**Summary of change in volume per atom, distance to the site's neighbours and maximum gap near the Fermi level in point defects in crystals that contain nitrogen**

Using GPAW 26.7.0 with LDA, we computed change in volume per atom, distance to the site's neighbours and maximum gap near the Fermi level for 15 point defects in crystals that contain nitrogen. The values follow.

```
crystal    crystal structure                      defect  change in volume (%)  mean distance to neighbours (Å)  max. gap near the Fermi level (eV)
Ga3AlN4                P-43m   B-doped, cell of 32 atoms                 −3.20                           1.6299                               2.505
CuAsN2                 I-42d  Si-doped, cell of 32 atoms                 −1.41                           1.7448                               0.387
Si3N4                  I-43d   O-doped, cell of 28 atoms                  0.62                           1.8113                               3.696
Si9Ge3N16                 P1   O-doped, cell of 28 atoms                  1.30                           1.8156                               3.165
SiGeN2O                   Cc                      25% Al                  1.54                           1.8174                               3.786
AlN              zinc blende                    12.5% Co                  0.37                           1.9156                               1.222
Al3BN4                 P-43m  Co-doped, cell of 32 atoms                  3.40                           1.9214                               1.696
MgGeN2                Pna2_1   O-doped, cell of 32 atoms                  1.28                           2.0033                               2.649
Ge3N4                  I-43d                    16.7% In                  6.64                           2.0218                               1.359
GaN              zinc blende   O-doped, cell of 32 atoms                  1.12                           2.0227                               1.579
Al3InN4                   Pm                       25% C                  2.63                           2.0307                               1.104
Ge5SnN8                 R-3m   O-doped, cell of 28 atoms                  1.62                           2.0773                               0.847
Si5GeN8                   Pm   S-doped, cell of 42 atoms                  3.35                           2.1017                               3.583
Al2InN3                 P3m1  Cd-doped, cell of 36 atoms                  1.45                           2.2037                               1.206
ScAlN2                   R3m  Si-doped, cell of 28 atoms                  5.04                           2.4219                               1.135
```

With 6.64 %, Ge3N4 with 16.7% In tops the table in change in volume per atom. At the bottom is B-doped Ga3AlN4, with −3.20 %. Broadly, a crystal with a larger change in volume per atom also has a larger distance to the site's neighbours. This does not hold for Co-doped Al3BN4 and Cd-doped Al2InN3. Although Co-doped Al3BN4 has the larger change in volume per atom (3.40 % against 1.45 %), its distance to the site's neighbours of 1.9214 Å is smaller than the 2.2037 Å of Cd-doped Al2InN3.